**Young's modulus, Poisson's ratio and transverse speed of sound in a set of crystals of two elements**

Here are 7 crystals of two elements. The columns show Young's modulus, Poisson's ratio and transverse speed of sound. These are calculated values. The method is RPBE, and the program is the unnamed code.

```json
[
  {"crystal": "BAs (zinc blende)", "Young's modulus (GPa)": 277, "Poisson's ratio": 0.130, "transverse speed of sound (km/s)": 4.9},
  {"crystal": "SiGe (zinc blende)", "Young's modulus (GPa)": 131, "Poisson's ratio": 0.186, "transverse speed of sound (km/s)": 3.8},
  {"crystal": "ZrO2 (Pca2_1)", "Young's modulus (GPa)": 207, "Poisson's ratio": 0.260, "transverse speed of sound (km/s)": 3.8},
  {"crystal": "AlAs (zinc blende)", "Young's modulus (GPa)": 98, "Poisson's ratio": 0.242, "transverse speed of sound (km/s)": 3.4},
  {"crystal": "ZrO2 (I4_1/amd)", "Young's modulus (GPa)": 111, "Poisson's ratio": 0.386, "transverse speed of sound (km/s)": 3.0},
  {"crystal": "GaAs (zinc blende)", "Young's modulus (GPa)": 94, "Poisson's ratio": 0.212, "transverse speed of sound (km/s)": 2.8},
  {"crystal": "InAs (zinc blende)", "Young's modulus (GPa)": 61, "Poisson's ratio": 0.265, "transverse speed of sound (km/s)": 2.2}
]
```

BAs has the highest transverse speed of sound in the table, at 4.9 km/s. InAs has the lowest, at 2.2 km/s. The transverse speed of sound and the Young's modulus tend to rise together. A higher transverse speed of sound usually comes with a higher Young's modulus. Some crystals may not follow. An exception is AlAs compared with ZrO2 (I4_1/amd). Its transverse speed of sound is higher: 3.4 km/s versus 3.0 km/s. Its Young's modulus is lower: 98 GPa versus 111 GPa. Consider BAs 4.9 km/s, AlAs 3.4 km/s, GaAs 2.8 km/s, InAs 2.2 km/s. One element is replaced by the next in its group. The transverse speed of sound goes down each time.